The following table contains calculated maximum atomic spin moment, distance to the site's neighbours, change in volume per atom and gap between filled and empty levels for 14 point defects in crystals that contain oxygen. The calculations were done with PBEsol in the unnamed code.

| crystal | crystal structure | defect | max. spin moment of an atom (μB) | mean distance to neighbours (Å) | change in volume (%) | gap between filled and empty levels (eV) |
|---|---|---|---|---|---|---|
| CaGe2O5 | P-1 | Ga-doped, cell of 32 atoms | 0.219 | 1.976 | 1.4 | 0.000 |
| GeO2 | P4_12_12 | Ag-doped, cell of 24 atoms | 0.188 | 1.952 | 4.2 | 0.000 |
| HfSiO4 | I4_1/amd | Fe-doped, cell of 48 atoms | 2.804 | 1.752 | 1.0 | 0.000 |
| Al3GaO6 | Cm | N-doped, cell of 40 atoms | 0.452 | 1.991 | 0.6 | 0.429 |
| SiGe3O8 | C2 | 16.7% Bi | 0.237 | 2.111 | 8.1 | 0.351 |
| NbGaO4 | C2/m | 25% Zn | 0.206 | 2.044 | 0.9 | 0.035 |
| SnSiO4 | C222_1 | Bi-doped, cell of 24 atoms | 0.216 | 2.114 | 2.7 | 0.353 |
| Mg3Zn2HgO6 | C2 | N-doped, cell of 36 atoms | 0.425 | 2.023 | 0.3 | 0.226 |
| LiTaO3 | R3c | Se-doped, cell of 40 atoms | 0.336 | 2.503 | 2.9 | 0.000 |
| Bi2SeO2 | I4/mmm | Co-doped, cell of 25 atoms | 1.443 | 1.825 | -1.3 | 0.199 |
| ScAlO3 | R3c | 25% Pb | 0.146 | 2.323 | 11.2 | 0.064 |
| GaCuW2O8 | P2 | F-doped, cell of 24 atoms | 0.265 | 2.130 | 1.0 | 0.000 |
| BaSrTi2O6 | R3m | Fe-doped, cell of 40 atoms | 2.936 | 1.949 | -1.1 | 0.000 |
| HfO2 | P4_2/nmc | 6.25% V | 0.781 | 1.831 | -0.1 | 0.127 |

In this set, the maximum atomic spin moment is largest for Fe-doped BaSrTi2O6 and smallest for ScAlO3 with 25% Pb. The change in volume per atom and the maximum atomic spin moment mostly move in opposite directions in this table: a larger change in volume per atom usually goes with a smaller maximum atomic spin moment. For Se-doped LiTaO3 and NbGaO4 with 25% Zn, the trend is reversed: Se-doped LiTaO3 has the larger change in volume per atom of the two (2.9 % and 0.9 %), but the maximum atomic spin moment of Se-doped LiTaO3 (0.336 μB) is larger than that of NbGaO4 with 25% Zn (0.206 μB).